# Table of maximum shift of a host atom, density of states near the Fermi level and outward shift of the neighbours for point defects in crystals that contain zirconium

In the table, 16 point defects in crystals that contain zirconium are given with their maximum shift of a host atom, density of states near the Fermi level and outward shift of the neighbours, which were obtained from r2SCAN calculations in VASP 6.6.1.

```
crystal,crystal structure,defect,max. shift of a host atom (Å),DOS within 0.4 eV of the Fermi level (states/eV per atom),mean outward shift of neighbours (Å)
Zr2Hf2CN3,R-3m,"N-on-C antisite, cell of 32 atoms",0.03,0.284,0.0
Zr2HfTiN4,Pmm2,"Zr-on-Ti antisite, cell of 32 atoms",0.04,0.274,0.0
ZrTi2C3,P-3m1,"C vacancy (next to 6 Ti), cell of 23 atoms",0.09,0.227,0.1
Zr5CN4,C2/m,"N vacancy (site 2 of 2), cell of 29 atoms",0.09,0.299,0.1
ZrMo2,cubic Laves,"Zr vacancy, cell of 23 atoms",0.02,0.787,0.0
Zr3Au,Pm-3n,"Au-on-Zr antisite, cell of 32 atoms",0.06,0.882,0.0
Zr3TiC4,Pm-3m,"Zr vacancy, cell of 31 atoms",0.10,0.247,0.1
Zr2Fe,I4/mcm,"Fe vacancy, cell of 23 atoms",0.05,1.037,0.0
Zr4Co7Ge6,Im-3m,"Zr vacancy, cell of 33 atoms",0.16,0.509,-0.1
ZrNbCN,P4/mmm,"C vacancy, cell of 31 atoms",0.14,0.361,0.1
Zr4HfTiSi4,P4/m,"Ti-on-Zr antisite, cell of 30 atoms",0.07,0.753,0.0
ZrZn,CsCl type,"Zr vacancy, cell of 31 atoms",0.08,0.573,-0.1
Zr2TiN3,P2/m,"Zr vacancy (site 3 of 3), cell of 23 atoms",0.16,0.333,0.1
Zr2Hf2TiN5,C2/m,"N vacancy (next to 2 Hf, 1 Ti and 3 Zr), cell of 29 atoms",0.08,0.369,0.0
Zr3TaC4,R-3m,"Zr vacancy (site 2 of 2), cell of 31 atoms",0.10,0.254,0.1
ZrHfBe10,P6/mmm,"Hf-on-Be antisite (site 2 of 3), cell of 36 atoms",0.20,0.253,0.2
```

The highest density of states near the Fermi level in the table is found for the Fe vacancy in Zr2Fe (1.037 states/eV per atom), the lowest for the C vacancy in ZrTi2C3 (0.227 states/eV per atom). When the crystals are compared by outward shift of the neighbours, those with the larger values are mostly found to have a lower density of states near the Fermi level. An exception is found for the Fe vacancy in Zr2Fe and the Zr vacancy in Zr4Co7Ge6: the outward shift of the neighbours of the Fe vacancy in Zr2Fe is larger (0.0 Å against −0.1 Å), yet its density of states near the Fermi level is higher (1.037 states/eV per atom against 0.509 states/eV per atom). Likewise, the C vacancy in ZrNbCN is found to have a larger outward shift of the neighbours than the Zr-on-Ti antisite in Zr2HfTiN4 (0.1 Å and 0.0 Å, respectively), yet a density of states near the Fermi level that is higher (0.361 states/eV per atom and 0.274 states/eV per atom). Among the listed crystals, 6 contain carbon. Their mean density of states near the Fermi level is 0.279 states/eV per atom, against 0.577 states/eV per atom for the others.